**Substitution energy, change in volume per atom and distance to the site's neighbours of point defects in crystals that contain nitrogen**

We ran PET-OMat-S in UPET on 13 point defects in crystals that contain nitrogen. What came out is the substitution energy, change in volume per atom and distance to the site's neighbours you see in the table.

| crystal | crystal structure | defect | substitution energy (eV) | change in volume (%) | mean distance to neighbours (Å) |
|---|---|---|---|---|---|
| HfTi2MoN4 | P3m1 | Zr-doped, cell of 32 atoms | 0.067 | 0.24 | 2.2574 |
| TaNbN2 | P-6m2 | V-doped, cell of 36 atoms | 0.142 | -0.98 | 2.1734 |
| TaNb2N3 | P-6m2 | V-doped, cell of 24 atoms | 0.184 | -1.58 | 2.1926 |
| AlBN2 | P3m1 | Si-doped, −2% biaxial strain in the (0001) plane, cell of 32 atoms | 0.489 | -0.40 | 1.7354 |
| TaNbVN3 | R3 | Mo-doped, cell of 24 atoms | 1.378 | -0.70 | 2.1706 |
| TiSiN2 | R-3m | Mo-doped, cell of 28 atoms | 2.149 | 0.68 | 2.2491 |
| Al5InN6 | Cm | B-doped, cell of 24 atoms | 3.003 | -3.63 | 1.7188 |
| CdCN2 | R-3m | Ge-doped, cell of 64 atoms | 3.119 | 1.64 | 1.6872 |
| Sc3Te3N | P-62m | C-doped, cell of 28 atoms | 3.652 | 0.16 | 2.0087 |
| ScAl5N6 | C2/m | C-doped, cell of 36 atoms | 3.782 | 1.09 | 2.0772 |
| ZrHf7CN7 | Cm | Cl-doped, cell of 32 atoms | 3.793 | 3.09 | 2.4946 |
| Al3Ga3PN5 | P3m1 | Pb-doped, cell of 36 atoms | 5.214 | 4.43 | 2.4571 |
| Sc2AlN3 | Cmc2_1 | Pb-doped, cell of 36 atoms | 5.766 | 3.09 | 2.2200 |

Put the substitution energy next to the change in volume per atom. Mostly, when one goes up, so does the other. The trend isn't perfect. Compare B-doped Al5InN6 with Zr-doped HfTi2MoN4. Substitution energy: 3.003 eV and 0.067 eV. Change in volume per atom: -3.63 % and 0.24 %. So B-doped Al5InN6 has the higher substitution energy, but its change in volume per atom is smaller. The change in volume per atom runs from -3.63 % for B-doped Al5InN6 up to 4.43 % for Pb-doped Al3Ga3PN5. The defects are neutral. Their energies are for atoms exchanged with the pure elements.